The table lists maximum shift of a host atom and outward shift of the neighbours for 8 point defects in crystals that contain germanium, calculated at the SevenNet-0 level with SevenNet.

```
crystal	crystal structure	defect	max. shift of a host atom (Å)	mean outward shift of neighbours (Å)
Si4Ge	R3m	Ge vacancy (site 2 of 2), cell of 29 atoms	0.29	-0.3
GeO2	Pa-3	Ge vacancy, cell of 23 atoms	0.17	0.1
Si2GeSn3N8	Pm	Sn-on-Si antisite (site 1 of 2), cell of 28 atoms	0.35	0.2
Ni8Si3Ge	Pm	Ni vacancy (site 2 of 8), cell of 23 atoms	0.11	0.0
Si2GeO6	C2	Si-on-Ge antisite, cell of 36 atoms	0.15	-0.1
Mg2SiGeN4	Pc	Ge-on-Mg antisite (site 2 of 2), cell of 32 atoms	0.18	0.1
SiGe	Pmma	Ge-on-Si antisite, −1.2% biaxial strain in the (100) plane, cell of 32 atoms	0.04	0.0
Si5Ge7	Cm	Si vacancy (site 1 of 5), cell of 35 atoms	0.32	-0.3
```

Maximum shift of a host atom and outward shift of the neighbours show no clear relation in this table.